Maximum atomic spin moment, Fermi velocity and degree of spin polarisation near the Fermi level of crystals with the Heusler structure

Each row is one of 7 crystals with the Heusler structure. The columns give the maximum atomic spin moment, Fermi velocity and degree of spin polarisation near the Fermi level. These are calculated values (r2SCAN, the unnamed code). Structure relaxation was a separate step. It used another method, PBEsol.

```json
[
  {"crystal": "VCo2Sn", "max. spin moment of an atom (μB)": 1.189, "mean Fermi velocity (×10⁵ m/s)": 1.7, "degree of spin polarisation (%)": 100},
  {"crystal": "MnCo2Si", "max. spin moment of an atom (μB)": 3.057, "mean Fermi velocity (×10⁵ m/s)": 5.8, "degree of spin polarisation (%)": 100},
  {"crystal": "VAlCo2", "max. spin moment of an atom (μB)": 1.101, "mean Fermi velocity (×10⁵ m/s)": 3.2, "degree of spin polarisation (%)": 98},
  {"crystal": "CoRu2Sn", "max. spin moment of an atom (μB)": 2.406, "mean Fermi velocity (×10⁵ m/s)": 3.7, "degree of spin polarisation (%)": 60},
  {"crystal": "MnGaCo2", "max. spin moment of an atom (μB)": 2.888, "mean Fermi velocity (×10⁵ m/s)": 2.3, "degree of spin polarisation (%)": 26},
  {"crystal": "MnNi2Sn", "max. spin moment of an atom (μB)": 3.790, "mean Fermi velocity (×10⁵ m/s)": 5.7, "degree of spin polarisation (%)": 24},
  {"crystal": "LiMnPd2", "max. spin moment of an atom (μB)": 4.058, "mean Fermi velocity (×10⁵ m/s)": 9.2, "degree of spin polarisation (%)": 4}
]
```

- Compare the maximum atomic spin moment and Fermi velocity columns. Mostly, where the maximum atomic spin moment is larger, the Fermi velocity is higher too.
- Not all crystals follow it. VCo2Sn has a larger maximum atomic spin moment than VAlCo2, 1.189 μB versus 1.101 μB. Its Fermi velocity, however, is lower: 1.7 ×10⁵ m/s versus 3.2 ×10⁵ m/s.
- Of the crystals listed, 4 contain manganese. Their Fermi velocity averages 5.8 ×10⁵ m/s, against 2.9 ×10⁵ m/s for the others.